The work function and density of states near the Fermi level shown here for 13 films that contain niobium come from WC calculations run in SIESTA. Before these calculations, all structures had been relaxed with r2SCAN.

| crystal | crystal structure | film | work function (eV) | DOS within 0.2 eV of the Fermi level (states/eV per atom) |
|---|---|---|---|---|
| NbVO4(110) | I4_1md | 7.0 Å | 4.93 | 0.456 |
| Nb2AsP(010) | Imm2 | 11.9 Å | 4.35 | 0.538 |
| NbMo(110) | CsCl type | 6.8 Å | 4.24 | 1.180 |
| NbWGe4(100) | C2/m | 12.5 Å | 4.15 | 0.574 |
| TaNb2Al9(001) | Immm | 11.5 Å | 4.12 | 0.425 |
| TiNbAl6(010) | C2/m | 9.5 Å | 4.11 | 0.596 |
| Nb2Cr2CN(110) | P4mm | 8.6 Å | 4.00 | 0.623 |
| TaNbC2(11-20) | R-3m | 4.7 Å | 3.94 | 0.566 |
| NbW8(100) | I4/mmm | 19.0 Å | 3.85 | 0.594 |
| NbN(10-10) | NiAs type | 10.1 Å | 3.83 | 0.397 |
| HfTaNbC3(010) | Imm2 | 9.0 Å | 3.44 | 0.237 |
| Nb8Ru(101) | I4/mmm | 6.1 Å | 3.20 | 1.171 |
| ZrTiNbN3(010) | Imm2 | 4.4 Å | 2.45 | 0.469 |

The work function ranges from 2.45 eV for ZrTiNbN3(010) up to 4.93 eV for NbVO4(110). In this table, the density of states near the Fermi level and the work function don't seem to be related in any clear way.